## Films that contain ruthenium: mean nearest-neighbour distance and surface energy

Calculations with r2SCAN+rVV10 in the unnamed code gave the mean nearest-neighbour distance and surface energy listed here. The table holds 8 films that contain ruthenium.

| crystal | crystal structure | film | mean nearest-neighbour distance (Å) | surface energy (J/m²) |
|---|---|---|---|---|
| RuWN(100) | P4/nmm | 7.0 Å | 2.179 | 3.22 |
| ZrRuP(001) | Pnma | 10.9 Å | 2.481 | 2.72 |
| PdRu3(111) | Cu3Au type | 8.7 Å | 2.589 | 2.65 |
| Al6CoNi3Ru2(010) | Cmmm | 12.5 Å | 2.448 | 2.27 |
| ThRu2Ge2(100) | I4/mmm | 8.5 Å | 2.547 | 2.21 |
| NiRuGe2(100) | P2_1 | 9.5 Å | 2.405 | 1.84 |
| NiRuSi4(101) | P4/mmm | 6.4 Å | 2.300 | 1.42 |
| RuTeSe(010) | Pmn2_1 | 18.5 Å | 2.492 | 1.34 |

Surface energy does not tell us much about mean nearest-neighbour distance here. There is no clear pattern.